This brief covers 7 crystals that contain phosphorus. For each, it gives volume per atom and formation energy. The values come from MACE-MPA-0 calculations run in MACE.

\begin{tabular}{lrrr}
\hline
crystal & structure & volume per atom (Å³) & formation energy (eV/atom) \\
\hline
Y3SbP2 & Immm & 25.10 & -1.43 \\
Y2Sc2AlInP6 & P2/m & 20.39 & -0.95 \\
Al4SbAs2P & Pmm2 & 23.99 & -0.41 \\
Al2GaBP4 & Pmm2 & 18.38 & -0.34 \\
Ga3SbP2 & P2/m & 19.11 & 0.02 \\
Ge3P4 & P31c & 22.17 & 0.12 \\
Ge3P2N2 & Pm & 16.53 & 0.14 \\
\hline
\end{tabular}

At the top of the volume per atom range is Y3SbP2, with 25.10 Å³. At the bottom is Ge3P2N2, with 16.53 Å³. The trend is negative. A larger volume per atom usually comes with a lower formation energy.

Not every pair fits. For Ge3P4, the volume per atom is 22.17 Å³, larger than the 18.38 Å³ of Al2GaBP4. Its formation energy of 0.12 eV/atom is higher than the -0.34 eV/atom of Al2GaBP4. Split the table by whether the crystals contain antimony. The 3 that do average 22.73 Å³ in volume per atom. The rest average 19.37 Å³.